**Crystals of space group P-3m1 and their density and mean nearest-neighbour distance**

Calculations with PET-OMat-S in UPET 0.3.1 gave the density and mean nearest-neighbour distance of 17 crystals of space group P-3m1. The table shows the results.

```
crystal,density (g/cm³),mean nearest-neighbour distance (Å)
GaAlN2,4.8,1.92
LaAl2BiO6,6.1,1.98
Na2MnN2,3.1,2.15
Hf3Nb2SiN6,10.5,2.16
NaLiTa2O4,9.1,2.17
Ba3SrNb2O9,5.6,2.20
Sc5NiN6,4.7,2.21
CrFe2,8.0,2.43
Al3Ni2,4.8,2.44
CrAuSe2,8.4,2.67
TiAl2Pd3,7.7,2.68
LiInTl2Cl6,4.3,2.71
W2Mo,16.0,2.75
AuPd,15.1,2.75
Ca3P2,2.3,2.88
Au2Ge2Te5,8.3,2.91
CdPb2SeS2,7.2,2.92
```

The mean nearest-neighbour distance ranges from 1.92 Å for GaAlN2 to 2.92 Å for CdPb2SeS2. The mean nearest-neighbour distance and the density appear unrelated in this table.